Listed below are 7 crystals of space group Pmmm that contain oxygen with their lattice parameter c, lattice parameter b and minimum direct gap. All values were computed with r2SCAN+rVV10 using the unnamed code.

```
crystal      c (Å)  b (Å)  minimum direct gap (eV)
BaSrHfSnO6  5.8094  5.795                      4.4
SrCaHfSnO6  5.7359  5.723                      4.5
ZrHfSi2O8   6.5603  6.425                      2.4
ZrHfGe2O8   6.6205  6.568                      1.9
SiGe3O8     6.1626  6.126                      3.2
ZrHfSn2O8   6.7996  6.783                      2.8
TiGe3O8     6.3170  6.298                      1.8
```

Crystals with a larger lattice parameter c tend to have a smaller minimum direct gap. An exception is ZrHfSn2O8. With a larger lattice parameter c than TiGe3O8 (6.7996 Å and 6.3170 Å), it has the larger minimum direct gap (2.8 eV and 1.8 eV). The minimum direct gap ranges from 1.8 eV for TiGe3O8 to 4.5 eV for SrCaHfSnO6.